### Band gap and mean nearest-neighbour distance of sheets that contain antimony

What this table holds is the band gap and mean nearest-neighbour distance of 17 sheets that contain antimony. None of it is measured: every value comes from r2SCAN calculations run in the unnamed code.

```
crystal,band gap (eV),mean nearest-neighbour distance (Å)
MnSb2F12,2.893,1.9101
BiSbBr2O2,2.137,2.5288
BiSbTeS2,1.414,2.8088
Pb3Bi5SbTe12,1.264,3.1148
Y2Sb4Te9,1.221,3.0021
Bi5SbTe8Se,1.065,3.0297
Pb3BiSb5Te12,1.058,3.0924
ScBiSb2Te6,1.057,2.9600
Sc2Sb4Te9,1.030,2.9565
PbSb2Te4,0.996,3.0945
Bi2Sb2Te4SeS,0.980,2.9114
Bi2Sb2Te3Se3,0.892,2.9030
Bi2Sb4Se9,0.779,2.8375
GaGe2SbS5,0.623,2.5947
GeBiSbTe4,0.532,2.9902
Ga2Sb4Te9,0.464,2.8568
GaSbTe2Se,0.000,2.8184
```

MnSb2F12 comes out with the largest band gap in the table, 2.893 eV, while GaSbTe2Se has the smallest, 0.000 eV. In this table the band gap and the mean nearest-neighbour distance don't show any clear relation to each other. The mean band gap is 0.362 eV for the 3 crystals that contain gallium and 1.237 eV for all the rest.